The table below lists the minimum direct gap and mean nearest-neighbour distance of 13 crystals of space group P2_1/c that contain carbon, all of which were calculated with r2SCAN+D3(BJ) in the unnamed code.

| crystal | minimum direct gap (eV) | mean nearest-neighbour distance (Å) |
|---|---|---|
| H3C4S3N | 0.8 | 1.35 |
| ZnH10C10I4N2 | 1.4 | 1.37 |
| H2C3S2 | 1.4 | 1.31 |
| H10C14SNO | 1.5 | 1.17 |
| H2C5S2N2 | 1.7 | 1.31 |
| ZnH10C10Br4N2 | 2.0 | 1.34 |
| TeH3C4 | 2.1 | 1.24 |
| H3SeC4 | 2.6 | 1.22 |
| H2C4NO | 3.3 | 1.22 |
| TeH4CN2 | 3.6 | 1.19 |
| CaH6C2 | 3.7 | 1.24 |
| H4SeCN2 | 4.3 | 1.16 |
| HgH6C2 | 4.6 | 1.20 |

Of all the crystals in the table, ZnH10C10I4N2 has the largest mean nearest-neighbour distance at 1.37 Å, while H4SeCN2 has the smallest mean nearest-neighbour distance at 1.16 Å. In most cases, the crystals with a larger minimum direct gap are the ones whose mean nearest-neighbour distance is smaller, so the two properties tend to change in opposite directions. When CaH6C2 and H10C14SNO are compared, the tendency is reversed: CaH6C2 has the larger minimum direct gap, 3.7 eV against 1.5 eV, yet its mean nearest-neighbour distance is larger, 1.24 Å against 1.17 Å.